**Silicon vacancies in crystals that contain oxygen: gap between filled and empty levels, defect formation energy, outward shift of the neighbours and maximum shift of a host atom**

In this exercise we look at 11 silicon vacancies in crystals that contain oxygen. Their gap between filled and empty levels, defect formation energy, outward shift of the neighbours and maximum shift of a host atom were calculated with PBE, using Quantum ESPRESSO, and are listed in the table.

```
crystal    crystal structure                                      defect  gap between filled and empty levels (eV)  defect formation energy (eV)  mean outward shift of neighbours (Å)  max. shift of a host atom (Å)
TiSiO4                 P-6m2                Si vacancy, cell of 35 atoms                                     0.000                        16.141                                   0.0                           0.09
ZrHfSi2O8              I-4m2  Si vacancy (site 1 of 2), cell of 35 atoms                                     0.000                        14.703                                   0.1                           0.11
RbAlSiO4                P6_3                Si vacancy, cell of 41 atoms                                     0.000                        15.688                                   0.3                           0.45
Si5P6O25                 R-3  Si vacancy (site 3 of 3), cell of 35 atoms                                     0.000                        14.578                                  -0.1                           0.24
MnSiO4                  Cmmm                Si vacancy, cell of 35 atoms                                     0.000                        11.481                                   0.2                           0.23
HfTiSi2O8              I-4m2  Si vacancy (site 1 of 2), cell of 35 atoms                                     0.101                        13.504                                   0.2                           0.62
Al2SiO5                 Pnma                Si vacancy, cell of 31 atoms                                     0.205                        14.601                                   0.1                           0.36
In2Si2O7                C2/m                Si vacancy, cell of 32 atoms                                     0.283                        14.888                                   0.1                           0.46
SiO2                  P3_121                Si vacancy, cell of 26 atoms                                     0.293                        15.818                                  -0.1                           0.46
Si2GeO6                   C2                Si vacancy, cell of 35 atoms                                     0.314                        14.025                                  -0.3                           1.03
LaScSi2O7                 C2                Si vacancy, cell of 32 atoms                                     0.938                        12.035                                  -0.1                           1.38
```

A larger gap between filled and empty levels mostly goes with a larger maximum shift of a host atom in this table. The Si vacancy in In2Si2O7 goes against this tendency. Its gap between filled and empty levels is larger than that of the Si vacancy in HfTiSi2O8 (0.283 eV against 0.101 eV), yet its maximum shift of a host atom, 0.46 Å, is smaller than the 0.62 Å of the Si vacancy in HfTiSi2O8.

All defects here are neutral. Their energies refer to atoms exchanged with the pure elements.